The table lists the minimum direct gap and surface energy of 7 films that contain indium, as calculated with PBEsol in Quantum ESPRESSO.

| crystal | crystal structure | film | minimum direct gap (eV) | surface energy (J/m²) |
|---|---|---|---|---|
| GaInSbP(11-20) | R3m | 8.4 Å | 0.95 | 0.327 |
| Al2GaInSb4(11-20) | R3m | 11.0 Å | 0.67 | 0.543 |
| ScInO3(100) | C2/m | 23.0 Å | 2.23 | 1.010 |
| YSc2InN4(010) | C2/m | 6.6 Å | 1.07 | 2.163 |
| Al2In2AsN3(010) | Cm | 5.3 Å | 0.60 | 1.072 |
| InAs(110) | zinc blende | 12.9 Å | 0.55 | 0.547 |
| In5SbAs3P(11-20) | R3m | 8.7 Å | 0.86 | 0.485 |

Knowing the minimum direct gap of a crystal in this table gives no clear indication of its surface energy.